### Poisson's ratio, transverse speed of sound and longitudinal speed of sound of crystals of space group R3

The following 9 crystals of space group R3 are listed with their Poisson's ratio, transverse speed of sound and longitudinal speed of sound, as calculated with SevenNet-0 in the program SevenNet. The mean atomic mass follows from the formula alone and does not come from the calculations.

```
crystal     Poisson's ratio  transverse speed of sound (km/s)  longitudinal speed of sound (km/s)  mean atomic mass (u)
Mg2TiSiO6             0.287                              4.72                                 8.6                    22
ScAl2InO6             0.283                              4.16                                 7.6                    31
ScAlGa2O6             0.316                              4.04                                 7.8                    31
LuSc2AlO6             0.304                              3.81                                 7.2                    39
Co4Se3S5              0.300                              2.91                                 5.4                    53
LiSn2BiO6             0.284                              2.74                                 5.0                    55
Co8Si3Ge5             0.338                              2.73                                 5.5                    57
Mg2SiGeSe6            0.396                              1.72                                 4.1                    62
Pd4SeS7               0.463                              1.10                                 4.2                    61
```

There is a tendency for the longitudinal speed of sound to be lower where the mean atomic mass is higher. Co8Si3Ge5 and Co4Se3S5 go against this tendency. The mean atomic mass of Co8Si3Ge5 is higher (57 u against 53 u), while its longitudinal speed of sound is higher: 5.5 km/s against 5.4 km/s.

Among these crystals, the longitudinal speed of sound is highest for Mg2TiSiO6 and lowest for Mg2SiGeSe6, at 8.6 km/s and 4.1 km/s respectively. Grouping the table shows a mean longitudinal speed of sound of 7.2 km/s among the 5 crystals that contain oxygen and of 4.8 km/s among the remainder.